## Calculated maximum shift of a host atom and outward shift of the neighbours of point defects in crystals that contain germanium

We calculated the maximum shift of a host atom and outward shift of the neighbours of 17 point defects in crystals that contain germanium with SevenNet-l3i5 in SevenNet. The results are collected in the table below.

```
crystal,crystal structure,defect,max. shift of a host atom (Å),mean outward shift of neighbours (Å)
Si4GeSn3,P3m1,"Si vacancy (site 3 of 4), cell of 31 atoms",2.0,-0.549
Ge15Sn,P3m1,"Ge vacancy (site 4 of 15), cell of 47 atoms",0.5,-0.396
Ni2Pt2SiGe3,Pm,"Pt vacancy (next to 4 Ge, 4 Ni and 2 Si), cell of 31 atoms",0.5,-0.102
K2Ge2Pb2O7,P-3,"O vacancy (2-fold site), cell of 25 atoms",0.5,-0.528
SiGe7,P3m1,"Ge vacancy (site 4 of 7), cell of 31 atoms",0.4,-0.345
Si3Ge3N8,R3,"N vacancy (next to 1 Ge and 2 Si), cell of 27 atoms",0.4,-0.100
SiGe4Sn3,P3m1,"Sn vacancy (site 3 of 3), cell of 31 atoms",0.4,-0.359
SiGe,Pmm2,"Ge vacancy (site 4 of 4), cell of 23 atoms",0.3,-0.322
Pt6SiGe2,P-62m,"Ge vacancy, cell of 26 atoms",0.3,0.002
Ti2SiGe,P2/m,"Ti vacancy, cell of 23 atoms",0.2,-0.073
Si2GeSn,P-4m2,"Si-on-Sn antisite, cell of 32 atoms",0.2,-0.195
GeFe2O4,spinel,"Fe vacancy, cell of 27 atoms",0.2,0.113
Si4GeSn,Imm2,"Sn-on-Ge antisite, cell of 30 atoms",0.1,0.140
Si2GeN4,Cc,"N vacancy (site 4 of 4), cell of 27 atoms",0.1,-0.064
SiGeO4,Pmmm,"Si-on-Ge antisite (site 2 of 2), cell of 36 atoms",0.1,-0.067
La4InGe4Sn,P4/m,"Ge vacancy, cell of 29 atoms",0.1,-0.032
Si4Ge7Sn3,I-4m2,"Ge-on-Si antisite (site 2 of 2), cell of 28 atoms",0.1,0.054
```

The Sn-on-Ge antisite in Si4GeSn has the largest outward shift of the neighbours, 0.140 Å. The Si vacancy in Si4GeSn3 has the smallest, -0.549 Å. The outward shift of the neighbours and the maximum shift of a host atom tend to move in opposite directions: a larger outward shift of the neighbours usually goes with a smaller maximum shift of a host atom. The Fe vacancy in GeFe2O4 and the N vacancy in Si2GeN4 do not follow this tendency. The Fe vacancy in GeFe2O4 has the larger outward shift of the neighbours (0.113 Å against -0.064 Å), but its maximum shift of a host atom is larger (0.2 Å against 0.1 Å). The tendency also fails for the Pt vacancy in Ni2Pt2SiGe3 and the Ge vacancy in SiGe7. The Pt vacancy in Ni2Pt2SiGe3 has the larger outward shift of the neighbours of the two (-0.102 Å and -0.345 Å), yet the maximum shift of a host atom of the Pt vacancy in Ni2Pt2SiGe3, 0.5 Å, is larger than the 0.4 Å of the Ge vacancy in SiGe7.